# Crystals of space group Pbcn that contain oxygen: computed lattice parameter c, volume per atom and band gap

This entry collects lattice parameter c, volume per atom and band gap of 11 crystals of space group Pbcn that contain oxygen, each obtained with PBE in VASP.

| crystal | c (Å) | volume per atom (Å³) | band gap (eV) |
|---|---|---|---|
| Ga2O3 | 5.191 | 9.843 | 2.1 |
| TiO2 | 4.931 | 10.498 | 2.6 |
| ScTaO4 | 5.062 | 11.804 | 3.2 |
| TaAlO4 | 4.805 | 10.290 | 3.3 |
| YTaO4 | 5.218 | 13.040 | 3.3 |
| Sc2O3 | 5.521 | 11.573 | 3.6 |
| La2O3 | 6.265 | 17.387 | 4.0 |
| ZrO2 | 5.275 | 12.734 | 4.2 |
| Y2O3 | 5.903 | 14.297 | 4.3 |
| SiO2 | 4.528 | 7.889 | 5.3 |
| Al2O3 | 4.986 | 8.566 | 5.3 |

- The volumes per atom span 7.889 Å³ (SiO2) to 17.387 Å³ (La2O3).
- A larger volume per atom generally goes with a larger lattice parameter c across these crystals.
- TiO2 and Ga2O3 go against this tendency: TiO2 has the larger volume per atom (10.498 Å³ against 9.843 Å³), yet its lattice parameter c is smaller (4.931 Å against 5.191 Å).
- Along Sc2O3 11.573 Å³, Y2O3 14.297 Å³, La2O3 17.387 Å³, where only one element changes down its group, the volume per atom rises at each step.

Measured volumes are usually slightly smaller than those from PBE, so the calculated densities come out slightly low.